The table below lists the formation energy and density of states near the Fermi level of 10 crystals that contain platinum, as calculated with PBEsol in VASP.

```
crystal	structure	formation energy (eV/atom)	DOS within 0.2 eV of the Fermi level (states/eV per atom)
Al4CoPtRh2	P4/mmm	-0.913	0.500
Pd3PtSi4	Amm2	-0.615	0.209
Pt6Si2Ge	P31m	-0.557	0.184
HfPtGe2	Pmn2_1	-0.547	0.367
SrCuPt	Imma	-0.495	0.262
Ga3Pt	Pm-3n	-0.297	0.393
FePt2Mo	P4/mmm	-0.276	0.635
PtBi2	I4/mmm	-0.125	0.446
CoNiPt	P4/nmm	-0.038	1.236
Pt7Rh	P4/mmm	0.030	1.069
```

No crystal in the table exceeded CoNiPt in density of states near the Fermi level (1.236 states/eV per atom), and none fell below Pt6Si2Ge (0.184 states/eV per atom). The density of states near the Fermi level and the formation energy generally rose together: a higher density of states near the Fermi level mostly went with a higher formation energy. One exception was Al4CoPtRh2, whose density of states near the Fermi level of 0.500 states/eV per atom was higher than the 0.262 states/eV per atom of SrCuPt, while its formation energy, -0.913 eV/atom, was lower than that of SrCuPt, -0.495 eV/atom.